Films with (111) faces: mean nearest-neighbour distance, surface energy and density of states near the Fermi level

Here we look at 9 films with (111) faces. Their mean nearest-neighbour distance, surface energy and density of states near the Fermi level were calculated with LDA in Quantum ESPRESSO 7.5 and are given in the table.

```
crystal     crystal structure    film  mean nearest-neighbour distance (Å)  surface energy (J/m²)  DOS within 0.2 eV of the Fermi level (states/eV per atom)
In(111)                   fcc  10.7 Å                                 3.19                    0.4                                                       0.39
Au(111)                   fcc   4.7 Å                                 2.86                    1.1                                                       0.31
Ag3Hg(111)         Cu3Au type   9.4 Å                                 2.86                    1.0                                                       0.43
Al(111)                   fcc  20.9 Å                                 2.82                    1.0                                                       0.36
ZnPt3(111)         Cu3Au type   8.9 Å                                 2.68                    1.9                                                       0.89
Nb(111)                   bcc   4.7 Å                                 2.55                    2.8                                                       0.88
Al2Ru(111)       antifluorite  13.3 Å                                 2.45                    1.5                                                       0.39
Ni(111)                   fcc   5.9 Å                                 2.40                    2.5                                                       1.83
FeNi3(111)         Cu3Au type   8.0 Å                                 2.39                    2.6                                                       0.84
```

Of the crystals in the table, Ni(111) has the highest density of states near the Fermi level, at 1.83 states/eV per atom, and Au(111) has the lowest density of states near the Fermi level, at 0.31 states/eV per atom. Crystals with a higher surface energy mostly have a higher density of states near the Fermi level as well. Not every pair fits. Au(111) has a surface energy of 1.1 J/m² and In(111) one of 0.4 J/m², so the surface energy of Au(111) is higher, but the density of states near the Fermi level of Au(111) is lower: 0.31 states/eV per atom, compared with 0.39 states/eV per atom for In(111).